# Crystals that contain cadmium and their computed longitudinal speed of sound, shear modulus, Debye temperature and density

Here is what I got for 11 crystals that contain cadmium. The table lists their longitudinal speed of sound, shear modulus, Debye temperature and density, all calculated with Stillinger-Weber in LAMMPS.

| crystal | longitudinal speed of sound (km/s) | shear modulus (GPa) | elastic Debye temperature (K) | density (g/cm³) |
|---|---|---|---|---|
| ZnCd7Te8 (P3m1) | 3.476 | 19.93 | 190.98 | 5.9 |
| Cd8Te6SeS (F-43m) | 3.627 | 22.61 | 207.14 | 5.8 |
| Cd3HgTe2S2 (P3m1) | 3.612 | 23.59 | 212.07 | 6.1 |
| ZnCdHgSe3 (C222_1) | 3.714 | 25.08 | 219.96 | 6.5 |
| Cd6TeSe4S (P3m1) | 4.007 | 29.27 | 247.59 | 5.7 |
| Cd4TeSe2S (P1) | 4.035 | 29.39 | 248.39 | 5.6 |
| Zn2CdS3 (I-4m2) | 5.116 | 29.75 | 312.78 | 4.4 |
| ZnCd2HgS4 (Pc) | 4.468 | 32.27 | 281.81 | 5.5 |
| ZnCd4Se3S2 (Cm) | 4.491 | 34.93 | 288.09 | 5.3 |
| Cd2HgS3 (Imm2) | 4.365 | 35.19 | 279.46 | 5.8 |
| Cd5Hg2S7 (R3m) | 4.434 | 36.00 | 285.92 | 5.7 |

I see a tendency for a higher Debye temperature to come with a higher shear modulus, with a few entries that don't follow it. One case that doesn't fit is Zn2CdS3 compared with Cd2HgS3. The Debye temperature of Zn2CdS3 is 312.78 K and that of Cd2HgS3 is 279.46 K, but the shear modulus of Zn2CdS3 (29.75 GPa) is lower than the 35.19 GPa of Cd2HgS3.